For 11 crystals that contain lithium, we calculated the band gaps with HSE06@PBE, using GPAW, and collect the results here. Before these calculations, the crystal structures were relaxed with r2SCAN. Mean atomic masses come from the chemical formulas, not from the calculations.

| crystal | structure | mean atomic mass (u) | band gap (eV) |
|---|---|---|---|
| LiBiTe2 | I4_1/amd | 117.78 | 0.65 |
| NaLiY2Te4 | Cm | 89.77 | 1.59 |
| LiHf2BiO6 | Fm-3m | 66.89 | 2.46 |
| CsLiS | P6_3/mmc | 57.30 | 3.25 |
| Ba2LiReO6 | Fm-3m | 56.38 | 3.58 |
| CsRbLiInCl6 | R3m | 55.28 | 4.74 |
| Li2PtCl6 | Fm-3m | 46.85 | 2.92 |
| LiCl | NiAs type | 21.20 | 6.44 |
| NaLiO2 | P6_3/mmc | 15.48 | 4.37 |
| Li4HN | I4_1/a | 7.13 | 3.15 |
| NaLi3H4 | Pmmm | 5.98 | 4.39 |

Across the table, band gap and mean atomic mass mostly move in opposite directions, a larger band gap usually meaning a lower mean atomic mass. Compare CsRbLiInCl6 and Li4HN: CsRbLiInCl6 has the larger band gap, 4.74 eV against 3.15 eV, yet its mean atomic mass of 55.28 u is higher than the 7.13 u found for Li4HN. Likewise, the mean atomic mass of CsLiS is higher than that of Li2PtCl6 (57.30 u against 46.85 u), even though CsLiS has the larger band gap, 3.25 eV compared with 2.92 eV. The largest band gap in the table belongs to LiCl (6.44 eV), the smallest to LiBiTe2 (0.65 eV). Averaged over the 3 entries that contain chlorine, the band gap is 4.70 eV. For the rest it is 2.93 eV.